Listed below are 8 crystals of space group Imm2 that contain selenium together with their band gap and lattice parameter a. Each value comes from a calculation with LDA in SIESTA 5.4.2.

| crystal | band gap (eV) | a (Å) |
|---|---|---|
| V2SeS | 0.000 | 3.1879 |
| Ti2SeS | 0.000 | 3.2856 |
| NbW2MoSe8 | 0.000 | 3.3066 |
| Nb2WMoSe8 | 0.000 | 3.3427 |
| Hf2SeS | 0.000 | 3.3940 |
| Zr2SeS | 0.000 | 3.4588 |
| Cu2GeSe3 | 0.000 | 4.0075 |
| CdHg4Se5 | 0.000 | 4.3270 |

The lattice parameter a ranges from 3.1879 Å for V2SeS to 4.3270 Å for CdHg4Se5. The band gap does not follow the lattice parameter a in any clear way across this set. The mean lattice parameter a is 3.3316 Å for the 4 crystals that contain sulfur, and 3.7460 Å for all the others. The series Ti2SeS 3.2856 Å, Zr2SeS 3.4588 Å, Hf2SeS 3.3940 Å replaces one element by the next one down its group. The lattice parameter a does not change in a single direction along it. As a rule, the band gaps obtained with LDA are somewhat smaller than those found by measurement.